**Computed values of formation energies for crystals of space group Immm**

I used MACE with MACE-MPA-0+D3(BJ) to calculate the formation energies of 12 crystals of space group Immm. The table collects the results. The mean atomic mass in the table is not a calculated result. It follows from the formula.

| crystal | mean atomic mass (u) | formation energy (eV/atom) |
|---|---|---|
| TiSn3O8 | 44.3 | -2.2302 |
| RbO | 50.7 | -1.2362 |
| TiSi3O8 | 21.7 | -2.9361 |
| Ti3SiO8 | 25.0 | -3.1052 |
| YSc4N5 | 33.9 | -2.0326 |
| Mg6SiSn2 | 45.7 | -0.1649 |
| Si3GeO8 | 23.7 | -2.6381 |
| Ti3SnO8 | 32.5 | -2.8710 |
| LuTaO4 | 70.0 | -3.4484 |
| HfSn3O8 | 55.2 | -2.3675 |
| Hf3TiO8 | 59.3 | -3.6047 |
| HfTi3O8 | 37.5 | -3.3350 |

No crystal here has a formation energy above that of Mg6SiSn2 (-0.1649 eV/atom) or below that of Hf3TiO8 (-3.6047 eV/atom). The formation energy and the mean atomic mass do not appear to be related in any clear way here. For the crystals that contain titanium, 6 in all, the formation energy averages -3.0137 eV/atom, while the others average -1.9813 eV/atom.